The table below lists the maximum atomic spin moment and density of states near the Fermi level of 16 crystals of three elements, all calculated with PBEsol in FLEUR.

| crystal | max. spin moment of an atom (μB) | DOS within 0.2 eV of the Fermi level (states/eV per atom) |
|---|---|---|
| GaCo4Ge3 (R3) | 0.27 | 0.7 |
| AlCo4Ge3 (R3) | 0.29 | 0.7 |
| Mn2TlS2 (I4/mmm) | 0.68 | 0.8 |
| CeAlSn (I4_1md) | 0.85 | 2.4 |
| Hf2VO6 (P-3m1) | 0.98 | 0.3 |
| Co6PdRu (Pmm2) | 1.72 | 1.1 |
| CoNi6Pt (Pmm2) | 1.89 | 1.5 |
| Mn2Fe2N (Cmmm) | 1.92 | 1.3 |
| ZrCrN2 (P-3m1) | 2.11 | 0.4 |
| TiCr3N4 (Pm-3m) | 2.16 | 0.8 |
| Nb2FePt3 (R-3m) | 2.31 | 1.3 |
| Fe2Co3Ni3 (Fmmm) | 2.67 | 0.8 |
| Fe6NiPt (P4/mmm) | 2.69 | 1.0 |
| FeNi6Pt (Fm-3m) | 2.98 | 1.1 |
| Nd3InN (Pm-3m) | 3.29 | 5.8 |
| Mn2PdPt (Pmmm) | 3.86 | 0.5 |

No clear connection between the density of states near the Fermi level and the maximum atomic spin moment can be read from these values. Of all the crystals in the table, Mn2PdPt has the largest maximum atomic spin moment, 3.86 μB, and GaCo4Ge3 the smallest, 0.27 μB.